The table below lists the density and mean nearest-neighbour distance of 8 crystals of space group P-3m1, calculated with rev-vdW-DF2 in VASP 6.6.1. Keep in mind that the mean atomic mass is taken from the formula and is not an output of the calculations.

| crystal | mean atomic mass (u) | density (g/cm³) | mean nearest-neighbour distance (Å) |
|---|---|---|---|
| ReWTe4 | 147 | 9.528 | 2.72 |
| ReWSe4 | 114 | 9.332 | 2.54 |
| ReWS4 | 83 | 7.764 | 2.41 |
| In4GeTe7 | 119 | 6.498 | 2.95 |
| GaCBr | 54 | 5.197 | 2.08 |
| SnSeS | 77 | 5.163 | 2.65 |
| NbSn2S6 | 58 | 4.461 | 2.55 |
| Zr2SeS3 | 60 | 4.275 | 2.59 |

- Sorting the table by mean atomic mass shows the density mostly increasing along with it.
- The trend has exceptions. Zr2SeS3 has a higher mean atomic mass than GaCBr (60 u against 54 u), yet its density, 4.275 g/cm³, is lower than that of GaCBr, 5.197 g/cm³.
- For Zr2SeS3 the volume per atom is 23.2 Å³, while for GaCBr it is 17.2 Å³. This difference is why Zr2SeS3 is the less dense crystal, even though its atoms are heavier.
- Zr2SeS3 and ReWTe4 mark the lower and upper limits of the density, with 4.275 g/cm³ and 9.528 g/cm³ respectively.